For 8 crystals that contain magnesium, I calculated the minimum direct gaps with HSE06@PBE as implemented in GPAW 26.7.0. The results are collected in the following table. Before these calculations, I relaxed all structures with r2SCAN. Note on the mean atomic mass: it follows from the formula and does not depend on the calculations.

```json
[
  {"crystal": "MgPb4Se2S3", "structure": "Cm", "minimum direct gap (eV)": 1.5, "mean atomic mass (u)": 111},
  {"crystal": "BaMgSe2O7", "structure": "Ama2", "minimum direct gap (eV)": 2.2, "mean atomic mass (u)": 39},
  {"crystal": "MgHfAl2O6", "structure": "P4/mmm", "minimum direct gap (eV)": 4.7, "mean atomic mass (u)": 35},
  {"crystal": "MgZn2O3", "structure": "P3m1", "minimum direct gap (eV)": 3.0, "mean atomic mass (u)": 34},
  {"crystal": "MgAlInO4", "structure": "Imma", "minimum direct gap (eV)": 4.3, "mean atomic mass (u)": 33},
  {"crystal": "MgZnO2", "structure": "Pm", "minimum direct gap (eV)": 3.8, "mean atomic mass (u)": 30},
  {"crystal": "Mg5ZnTe6", "structure": "P31m", "minimum direct gap (eV)": 3.0, "mean atomic mass (u)": 79},
  {"crystal": "Mg2SnS3", "structure": "P-3m1", "minimum direct gap (eV)": 2.1, "mean atomic mass (u)": 44}
]
```

As a rule, though with some exceptions, I find a smaller minimum direct gap for crystals whose mean atomic mass is higher. This does not hold for MgHfAl2O6 and MgZnO2. Although the mean atomic mass of MgHfAl2O6 is higher (35 u compared with 30 u), its minimum direct gap of 4.7 eV is larger than the 3.8 eV of MgZnO2.